Listed here are 9 crystals of three elements with their elastic constant C12 and maximum zone-centre phonon frequency without LO shift. The values come from calculations with PBEsol, run in VASP.

```json
[
  {"crystal": "LiHgC12", "structure": "P6/mmm", "C12 (GPa)": 116, "max. phonon at Γ, no LO shift (cm⁻¹)": 1411.5},
  {"crystal": "HgNO3", "structure": "R3m", "C12 (GPa)": 40, "max. phonon at Γ, no LO shift (cm⁻¹)": 1265.6},
  {"crystal": "TiNbB", "structure": "P3m1", "C12 (GPa)": 81, "max. phonon at Γ, no LO shift (cm⁻¹)": 588.2},
  {"crystal": "CsLiS", "structure": "P6_3/mmc", "C12 (GPa)": 15, "max. phonon at Γ, no LO shift (cm⁻¹)": 359.6},
  {"crystal": "CoNiSi", "structure": "half-Heusler", "C12 (GPa)": 168, "max. phonon at Γ, no LO shift (cm⁻¹)": 335.4},
  {"crystal": "Al3GaSb4", "structure": "P-43m", "C12 (GPa)": 40, "max. phonon at Γ, no LO shift (cm⁻¹)": 327.5},
  {"crystal": "AlNi2Ag", "structure": "Heusler", "C12 (GPa)": 175, "max. phonon at Γ, no LO shift (cm⁻¹)": 277.0},
  {"crystal": "CoAg2Sn2", "structure": "P-6m2", "C12 (GPa)": 86, "max. phonon at Γ, no LO shift (cm⁻¹)": 219.4},
  {"crystal": "CdHg5Te6", "structure": "P31m", "C12 (GPa)": 35, "max. phonon at Γ, no LO shift (cm⁻¹)": 147.8}
]
```

Of the crystals listed, LiHgC12 has the highest maximum zone-centre phonon frequency without LO shift, 1411.5 cm⁻¹, and CdHg5Te6 the lowest, 147.8 cm⁻¹. No clear relation between elastic constant C12 and maximum zone-centre phonon frequency without LO shift appears in this table. A mean maximum zone-centre phonon frequency without LO shift of 941.6 cm⁻¹ holds for the 3 crystals that contain mercury. For the remaining crystals it is 351.2 cm⁻¹.